**Results for point defects in crystals that contain nitrogen: maximum shift of a host atom, defect formation energy and maximum atomic spin moment**

The table below lists the maximum shift of a host atom, defect formation energy and maximum atomic spin moment of 7 point defects in crystals that contain nitrogen. All values were calculated with PBEsol in VASP 6.6.1.

```
crystal	crystal structure	defect	max. shift of a host atom (Å)	defect formation energy (eV)	max. spin moment of an atom (μB)
NaNO3	R-3c	N vacancy, cell of 39 atoms	1.06	3.04	0.3
Si3N4	P31c	N interstitial, cell of 29 atoms	0.99	4.83	0.3
AlN	wurtzite	N interstitial, cell of 49 atoms	0.80	7.59	0.4
Mg4HfN4	P-43m	N interstitial, cell of 37 atoms	0.60	1.62	0.3
ZnSiN2	R3m	N vacancy (next to 3 Si and 1 Zn), −1.2% biaxial strain in the (0001) plane, cell of 27 atoms	0.24	5.02	0.1
ZnN2O6	Pa-3	Zn vacancy, cell of 35 atoms	0.15	5.40	0.1
ScAl2N3	Cm	F interstitial, cell of 37 atoms	0.14	-0.64	0.1
```

The maximum atomic spin moment and the maximum shift of a host atom vary largely in the same direction: a larger maximum atomic spin moment usually coincides with a larger maximum shift of a host atom. The N interstitial in AlN and the N vacancy in NaNO3 do not follow the tendency. The maximum atomic spin moment is 0.4 μB for the N interstitial in AlN and 0.3 μB for the N vacancy in NaNO3, so larger for the N interstitial in AlN, while the maximum shift of a host atom of the N interstitial in AlN (0.80 Å) is smaller than that of the N vacancy in NaNO3 (1.06 Å). Only neutral defects are considered, and the energies assume that atoms are exchanged with the pure elements.